This table covers 13 films with (100) faces. The columns give surface energy, work function and mean nearest-neighbour distance, calculated with PBEsol using VASP.

```
crystal	crystal structure	film	surface energy (J/m²)	work function (eV)	mean nearest-neighbour distance (Å)
TiNiSi(100)	Pnma	6.1 Å	2.9	4.66	2.33
TaNbN(100)	P4/nmm	7.8 Å	2.7	3.73	2.12
Sc2AlIn2N5(100)	C2/m	18.3 Å	2.6	5.12	2.14
CrP2(100)	C2/m	14.1 Å	1.7	4.61	2.29
MgSc2Ga2(100)	P4/mbm	10.9 Å	1.6	3.62	2.73
PdPtGe2(100)	Pmn2_1	7.3 Å	1.4	4.69	2.46
NiCu2Sn(100)	Pmmn	8.6 Å	1.2	4.76	2.55
Al2Ni(100)	C2/m	19.3 Å	1.2	4.47	2.48
NiCuAgSn(100)	Pmn2_1	4.3 Å	1.1	4.44	2.53
NiPdSi2(100)	P2_1	13.5 Å	1.1	4.93	2.36
Ca4Bi2O(100)	I4/mmm	7.1 Å	0.9	3.52	2.68
CuAg2Sn(100)	Pmmn	4.6 Å	0.8	4.52	2.76
Ca3Au(100)	Pnma	7.8 Å	0.6	2.55	3.07
```

The mean nearest-neighbour distance and the surface energy tend to move in opposite directions. MgSc2Ga2(100) and NiPdSi2(100) go against the tendency. The mean nearest-neighbour distance is larger for MgSc2Ga2(100), at 2.73 Å against 2.36 Å. Its surface energy is still higher, at 1.6 J/m² against 1.1 J/m². The mean nearest-neighbour distance ranges from 2.12 Å for TaNbN(100) to 3.07 Å for Ca3Au(100).